The table below lists the gap between filled and empty levels and distance to the site's neighbours of 8 lead-doped crystals. All values were calculated with r2SCAN in the unnamed plane-wave code.

| crystal | crystal structure | defect | gap between filled and empty levels (eV) | mean distance to neighbours (Å) |
|---|---|---|---|---|
| NbGaO4 | C2/m | Pb-doped, cell of 36 atoms | 0.44 | 2.27 |
| ScN | zinc blende | Pb-doped, cell of 32 atoms | 0.38 | 2.35 |
| Al2O3 | R3m | Pb-doped, cell of 35 atoms | 0.20 | 2.29 |
| ZnSnAs2 | I-42d | Pb-doped, cell of 32 atoms | 0.17 | 2.70 |
| Ge2Sb2Te5 | Cm | Pb-doped, cell of 36 atoms | 0.00 | 3.20 |
| Bi5Sb3 | R3m | Pb-doped, cell of 32 atoms | 0.00 | 3.09 |
| Ga2In3P5 | R3m | Pb-doped, cell of 30 atoms | 0.00 | 2.66 |
| SrCaSb | I4/mmm | Pb-doped, cell of 30 atoms | 0.00 | 3.41 |

Among these crystals, 3 contain antimony. Their mean gap between filled and empty levels is 0.00 eV, while the rest have a mean gap between filled and empty levels of 0.24 eV. There is a general tendency for a larger gap between filled and empty levels to go with a smaller distance to the site's neighbours. Do not expect it to hold for every pair. A case that breaks the pattern is Pb-doped ScN. Its gap between filled and empty levels of 0.38 eV is larger than the 0.20 eV of Pb-doped Al2O3, and yet its distance to the site's neighbours, at 2.35 Å, is larger than the 2.29 Å of Pb-doped Al2O3.